Lattice parameter a, bulk modulus and band gap for a set of crystals of space group P4_2/mnm that contain oxygen

All values in the table below are results of calculations with PBEsol in SIESTA. They give the lattice parameter a, bulk modulus and band gap of 6 crystals of space group P4_2/mnm that contain oxygen.

```
crystal   a (Å)  bulk modulus (GPa)  band gap (eV)
SnO2     4.8065               182.2           0.32
CdO      6.1168                95.4           0.00
ZnO      5.5264               134.5           0.92
MgO      5.5419               109.8           3.19
ZrO2     4.8491               209.6           3.45
HfO2     4.8106               230.6           3.81
```

- The lattice parameter a and the bulk modulus tend to move in opposite directions across the table.
- An exception is ZrO2 compared with SnO2. Although ZrO2 has the larger lattice parameter a, 4.8491 Å against 4.8065 Å, its bulk modulus of 209.6 GPa is higher than the 182.2 GPa of SnO2.
- Of all crystals listed, CdO has the largest lattice parameter a (6.1168 Å) and SnO2 the smallest (4.8065 Å).